### Computed Fermi velocity and density of states near the Fermi level for a set of crystals that contain niobium

The table lists the Fermi velocity and density of states near the Fermi level of 12 crystals that contain niobium. We calculate all values with LDA in GPAW. All calculations use structures that we first relax with PBEsol.

\begin{tabular}{lrrr}
\hline
crystal & structure & mean Fermi velocity (×10⁵ m/s) & DOS within 0.2 eV of the Fermi level (states/eV per atom) \\
\hline
TiNb & R-3m & 4.047 & 1.606 \\
ZrNbNi2 & Pm & 1.898 & 1.097 \\
YNbPd & I4mm & 2.589 & 0.901 \\
NbCu & R-3m & 5.449 & 0.839 \\
NbCo2Pt & P4/mmm & 2.724 & 0.698 \\
TiNbSi2 & Pmm2 & 4.548 & 0.590 \\
ZrNbSi2 & Pmmm & 5.125 & 0.575 \\
HfNbSi2 & Pmmm & 5.258 & 0.551 \\
TiNbGe2 & Cmmm & 4.061 & 0.543 \\
NbMo3 & P2/m & 6.970 & 0.501 \\
NbMoN2 & Pmm2 & 4.519 & 0.392 \\
NbC & rock salt & 8.147 & 0.362 \\
\hline
\end{tabular}

- The Fermi velocity and the density of states near the Fermi level run in opposite directions: where the Fermi velocity is higher, the density of states near the Fermi level is usually lower.
- NbCu and TiNbGe2 illustrate a departure: the Fermi velocity is 5.449 ×10⁵ m/s for NbCu and 4.061 ×10⁵ m/s for TiNbGe2, but the density of states near the Fermi level of NbCu (0.839 states/eV per atom) is higher than that of TiNbGe2 (0.543 states/eV per atom).
- Another exception involves NbMoN2 and HfNbSi2. Here HfNbSi2 shows the higher Fermi velocity, 5.258 ×10⁵ m/s against 4.519 ×10⁵ m/s, and nevertheless a higher density of states near the Fermi level, 0.551 states/eV per atom against 0.392 states/eV per atom for NbMoN2.
- The Fermi velocity ranges from 1.898 ×10⁵ m/s for ZrNbNi2 to 8.147 ×10⁵ m/s for NbC.
- TiNb and TiNbGe2 have nearly the same Fermi velocity (4.047 ×10⁵ m/s and 4.061 ×10⁵ m/s) but clearly different density of states near the Fermi level (1.606 states/eV per atom and 0.543 states/eV per atom).